Calculations with HSE06 in VASP gave the formation energy, lattice parameter a and minimum direct gap of 16 crystals of space group I-42m that contain sulfur, which the table reports.

| crystal | formation energy (eV/atom) | a (Å) | minimum direct gap (eV) |
|---|---|---|---|
| NbCu3S4 | -0.64 | 5.3645 | 1.48 |
| KMg2GaS4 | -1.27 | 6.4265 | 3.84 |
| Mg2AlCuS4 | -1.25 | 5.4968 | 3.52 |
| AlCd2AgS4 | -0.82 | 5.8251 | 2.54 |
| AlAuHg2S4 | -0.45 | 5.7609 | 0.97 |
| GaCd2AgS4 | -0.69 | 5.8405 | 2.12 |
| GaCd2AuS4 | -0.59 | 5.7754 | 1.45 |
| CdAu2SnS4 | -0.25 | 5.7837 | 0.31 |
| Mg2GaAgS4 | -1.09 | 5.7392 | 3.35 |
| GaCd2CuS4 | -0.71 | 5.6100 | 1.92 |
| NaAlHg2S4 | -0.77 | 6.0776 | 2.08 |
| GaInAg2S4 | -0.57 | 5.5100 | 1.58 |
| MgZn2CdS4 | -1.03 | 5.5750 | 3.19 |
| ScGaAg2S4 | -0.93 | 5.6106 | 2.54 |
| LiMg2GaS4 | -1.34 | 5.6395 | 4.40 |
| AlGaAg2S4 | -0.73 | 5.2894 | 2.24 |

Of all entries, KMg2GaS4 has the largest lattice parameter a (6.4265 Å) and AlGaAg2S4 the smallest lattice parameter a (5.2894 Å). The formation energy and the lattice parameter a appear unrelated in these data. The mean lattice parameter a is 5.4904 Å among the 3 crystals that contain copper and 5.7580 Å among the others. Whether each of these crystals can be made is not settled by such calculations, and some of them exist only on paper.